Computed Young's modulus, density, mean nearest-neighbour distance and bulk modulus of selected crystals that contain gallium

We calculated the Young's modulus, density, mean nearest-neighbour distance and bulk modulus of 15 crystals that contain gallium with r2SCAN+D4, using the unnamed plane-wave code. The results are summarized in the table.

\begin{tabular}{lrrrrr}
\hline
crystal & structure & Young's modulus (GPa) & density (g/cm³) & mean nearest-neighbour distance (Å) & bulk modulus (GPa) \\
\hline
AlGaS3 & R3c & 125 & 3.7 & 2.37 & 104.8 \\
GaAlSb2 & Pmn2\_1 & 85 & 4.9 & 2.65 & 56.4 \\
Al2GaInS6 & R3 & 119 & 3.9 & 2.40 & 99.5 \\
GaAlP2 & Pmn2\_1 & 137 & 3.3 & 2.36 & 91.4 \\
LuGaO3 & R-3 & 192 & 8.5 & 1.99 & 195.2 \\
Al2GaInO6 & R3 & 286 & 5.7 & 1.91 & 226.5 \\
Zn2AlGa2InO8 & C2/m & 224 & 6.0 & 1.96 & 188.4 \\
Ga4TeSe2S & P3m1 & 46 & 4.9 & 2.45 & 29.6 \\
GaInCu2O4 & P-6m2 & 128 & 6.4 & 1.90 & 155.8 \\
Ga3InAs4 & P-43m & 104 & 5.4 & 2.48 & 70.3 \\
Ga2TeSe & P-6m2 & 43 & 5.2 & 2.50 & 27.3 \\
GaAlSb2 & R3m & 84 & 4.9 & 2.65 & 56.3 \\
GaIn3BiAs3 & Amm2 & 64 & 6.1 & 2.62 & 52.5 \\
GaInAs2 & P-4m2 & 93 & 5.5 & 2.51 & 66.2 \\
Ga3InSe2S2 & P3m1 & 47 & 4.6 & 2.44 & 31.0 \\
\hline
\end{tabular}

At 286 GPa, the Young's modulus of Al2GaInO6 is the highest in the set. At the other end is Ga2TeSe, with 43 GPa. As a rule, the bulk modulus is higher where the Young's modulus is higher, though the trend is not strict.

Compare GaAlP2 with AlGaS3: the Young's modulus is 137 GPa for GaAlP2 and 125 GPa for AlGaS3, so GaAlP2 has the higher Young's modulus. Its bulk modulus, however, is lower, 91.4 GPa against 104.8 GPa. Of the crystals listed, 4 contain oxygen. Their mean Young's modulus is 208 GPa, compared with 86 GPa for the others.